Calculations with PBEsol in the unnamed code supplied the density of states near the Fermi level and mean nearest-neighbour distance shown for the 10 crystals that contain germanium in this table. No calculation lies behind the mean atomic mass, which is determined by the composition given in the formula.

| crystal | structure | DOS within 0.2 eV of the Fermi level (states/eV per atom) | mean atomic mass (u) | mean nearest-neighbour distance (Å) |
|---|---|---|---|---|
| LuGe2 | Cmmm | 0.34 | 106.7 | 2.75 |
| NbW2SiGe5 | Cm | 0.32 | 94.6 | 2.67 |
| NbWSi2Ge2 | Cmmm | 0.27 | 79.7 | 2.67 |
| LaIrGe | I4_1md | 0.54 | 134.6 | 2.66 |
| TiGe | P6_3/mmc | 0.28 | 60.2 | 2.50 |
| Ni4SiGe3 | Cm | 0.36 | 60.1 | 2.37 |
| GePbTeO2 | I4mm | 0.43 | 87.9 | 2.35 |
| Ni3PdSi2Ge2 | Pm | 0.30 | 60.5 | 2.32 |
| Si3GeSnC3 | R3m | 0.13 | 39.0 | 1.95 |
| GeB | Iba2 | 0.14 | 41.7 | 1.91 |

The density of states near the Fermi level ranges from 0.13 states/eV per atom for Si3GeSnC3 to 0.54 states/eV per atom for LaIrGe. Crystals with a higher density of states near the Fermi level tend to have a higher mean atomic mass as well, though the trend is not strict. Among the crystals that break the pattern are Ni4SiGe3 and NbWSi2Ge2, where a higher density of states near the Fermi level for Ni4SiGe3 (0.36 states/eV per atom against 0.27 states/eV per atom) goes with a lower mean atomic mass (60.1 u against 79.7 u). Another departure from the trend appears with GePbTeO2 and LuGe2. Although the density of states near the Fermi level of GePbTeO2 is higher (0.43 states/eV per atom compared with 0.34 states/eV per atom for LuGe2), its mean atomic mass (87.9 u) is lower than that of LuGe2 (106.7 u).